The following table gives calculated Young's modulus, elastic constant C44, elastic constant C13 and density for 9 crystals that contain sulfur. The calculations used PET-OMAD-S and were carried out in UPET.

| crystal | structure | Young's modulus (GPa) | C44 (GPa) | C13 (GPa) | density (g/cm³) |
|---|---|---|---|---|---|
| ScS | NiAs type | 139 | 87 | 85.5 | 3.682 |
| Al2CS | P3m1 | 150 | 44 | 36.4 | 2.651 |
| CuGePS | R3m | 96 | 34 | 52.5 | 4.484 |
| GaInS2 | P4/mmm | 60 | 21 | 50.1 | 5.178 |
| CsKS2 | P-62m | 24 | 14 | 12.6 | 2.869 |
| Cd4Te2SeS | R3m | 41 | 13 | 31.6 | 5.617 |
| Cd2Hg2SeS3 | P3m1 | 40 | 12 | 41.3 | 6.431 |
| Sn3TeSe3S2 | R3 | 39 | 8 | 11.8 | 5.584 |
| BaNbS3 | P6_3/mmc | 44 | 6 | 25.6 | 4.799 |

Of the crystals listed, ScS has the highest elastic constant C44 (87 GPa) and BaNbS3 has the lowest elastic constant C44 (6 GPa). The table shows a positive tendency between elastic constant C13 and elastic constant C44. A higher elastic constant C13 mostly comes with a higher elastic constant C44. When GaInS2 and Al2CS are compared, the tendency is reversed: GaInS2 has the higher elastic constant C13, 50.1 GPa against 36.4 GPa, yet its elastic constant C44 is lower, 21 GPa against 44 GPa. The mean elastic constant C44 is 11 GPa among the 3 crystals that contain selenium and 34 GPa among those that do not.